Each of the 8 crystals of space group P222_1 in the table was calculated with r2SCAN in VASP, and the rows give the resulting effective electron mass, lattice parameter a, effective hole mass and density.

<table>
<tr><th>crystal</th><th>electron mass (mₑ)</th><th>a (Å)</th><th>hole mass (mₑ)</th><th>density (g/cm³)</th></tr>
<tr><td>Mg4HfTiS8</td><td>1.311</td><td>7.465</td><td>0.8</td><td>3.3</td></tr>
<tr><td>ScInAu2S4</td><td>1.067</td><td>5.828</td><td>0.7</td><td>5.8</td></tr>
<tr><td>HfSi2GeO8</td><td>0.459</td><td>5.162</td><td>1.9</td><td>5.8</td></tr>
<tr><td>AlGaAg2S4</td><td>0.217</td><td>5.736</td><td>0.7</td><td>4.3</td></tr>
<tr><td>CaMgPb2P4</td><td>0.163</td><td>6.244</td><td>0.4</td><td>4.4</td></tr>
<tr><td>AlGaCu2Se4</td><td>0.124</td><td>5.602</td><td>0.3</td><td>5.2</td></tr>
<tr><td>AlInAg2Te4</td><td>0.110</td><td>6.449</td><td>0.2</td><td>5.6</td></tr>
<tr><td>MgCdGe2As4</td><td>0.056</td><td>5.962</td><td>0.1</td><td>4.8</td></tr>
</table>

The effective electron mass spans from 0.056 mₑ for MgCdGe2As4 to 1.311 mₑ for Mg4HfTiS8. In most pairs of crystals, the one with the larger effective electron mass also has the larger effective hole mass. The tendency does not hold for Mg4HfTiS8 compared with HfSi2GeO8. With 1.311 mₑ its effective electron mass is larger than the 0.459 mₑ of HfSi2GeO8, while its effective hole mass of 0.8 mₑ is smaller than 1.9 mₑ. A mean effective electron mass of 0.865 mₑ is found for the 3 crystals that contain sulfur, compared with 0.182 mₑ for all others.

The calculations describe each crystal as given, but they do not tell whether all of them can be made. Some of them exist only on paper.